# Crystals of space group R3: band gap and volume per atom

In the table, 11 crystals of space group R3 are given with their band gap and volume per atom, which were obtained from PBE calculations in VASP 6.6.1.

\begin{tabular}{lrr}
\hline
crystal & band gap (eV) & volume per atom (Å³) \\
\hline
YAlO3 & 4.223 & 12.3 \\
CsTlPb2F6 & 3.477 & 22.5 \\
NaTaAgSbO6 & 1.895 & 12.2 \\
NbVAg2O6 & 1.587 & 12.1 \\
Zn2CdS3 & 1.568 & 22.1 \\
HfTiGaCuO6 & 1.038 & 11.0 \\
Al4NiAg3 & 0.000 & 15.7 \\
Na2Sb2S3O3 & 0.000 & 19.3 \\
Ga7Sn & 0.000 & 20.5 \\
Pt4Bi5P3 & 0.000 & 22.2 \\
Ni3RuSn4 & 0.000 & 16.8 \\
\hline
\end{tabular}

The volume per atom of CsTlPb2F6, 22.5 Å³, is the largest value in the table. At the other end, 11.0 Å³ is obtained for HfTiGaCuO6. No clear relation between band gap and volume per atom is seen in this table. With PBE, volumes tend to come out slightly too large, and the densities correspondingly slightly too low.